The values in the table were not taken from experiment but calculated with r2SCAN+rVV10 in VASP: they gave the band gap and maximum atomic spin moment of 6 crystals of space group R-3m. The structures used here had first been relaxed with a different method, rev-vdW-DF2.

```
crystal  band gap (eV)  max. spin moment of an atom (μB)
MnCl2              3.0                              4.51
NiCl2              2.3                              1.56
NiBr2              1.8                              1.50
NiI2               1.1                              1.35
Mn3Te4             0.0                              3.60
FeCl2              0.0                              3.61
```

We found no clear connection between maximum atomic spin moment and band gap among these crystals.